This exercise uses 12 films with (110) faces. Their work function and density of states near the Fermi level come from calculations with LDA in GPAW. The atomic positions and cells had already been relaxed with r2SCAN.

<table>
<tr><th>crystal</th><th>crystal structure</th><th>film</th><th>work function (eV)</th><th>DOS within 0.2 eV of the Fermi level (states/eV per atom)</th></tr>
<tr><td>TiRu(110)</td><td>CsCl type</td><td>8.6 Å</td><td>4.804</td><td>0.73</td></tr>
<tr><td>HfNbC2(110)</td><td>P4/mmm</td><td>4.5 Å</td><td>3.550</td><td>0.33</td></tr>
<tr><td>Mo(110)</td><td>bcc</td><td>6.6 Å</td><td>4.963</td><td>1.03</td></tr>
<tr><td>TaC(110)</td><td>zinc blende</td><td>13.6 Å</td><td>4.392</td><td>0.38</td></tr>
<tr><td>InAs(110)</td><td>rock salt</td><td>8.0 Å</td><td>4.918</td><td>0.43</td></tr>
<tr><td>LiAg(110)</td><td>CsCl type</td><td>11.1 Å</td><td>3.689</td><td>0.31</td></tr>
<tr><td>LiGa2Ir(110)</td><td>Heusler</td><td>6.4 Å</td><td>4.605</td><td>0.43</td></tr>
<tr><td>Sc6As2S(110)</td><td>C2/m</td><td>7.0 Å</td><td>3.530</td><td>1.55</td></tr>
<tr><td>ScS(110)</td><td>rock salt</td><td>5.5 Å</td><td>3.231</td><td>0.71</td></tr>
<tr><td>Cr2In(110)</td><td>I4/mmm</td><td>6.4 Å</td><td>4.837</td><td>1.12</td></tr>
<tr><td>NiPdSi2(110)</td><td>Pmm2</td><td>4.6 Å</td><td>5.109</td><td>0.28</td></tr>
<tr><td>AuSn(110)</td><td>CsCl type</td><td>12.3 Å</td><td>4.598</td><td>0.43</td></tr>
</table>

In this table, knowing the work function does not tell us much about the density of states near the Fermi level. The work function of HfNbC2(110) is 3.550 eV, close to the 3.530 eV of Sc6As2S(110). The density of states near the Fermi level, however, is 0.33 states/eV per atom for HfNbC2(110) and 1.55 states/eV per atom for Sc6As2S(110). NiPdSi2(110) has the largest work function in the table, 5.109 eV. The smallest work function belongs to ScS(110), with 3.231 eV.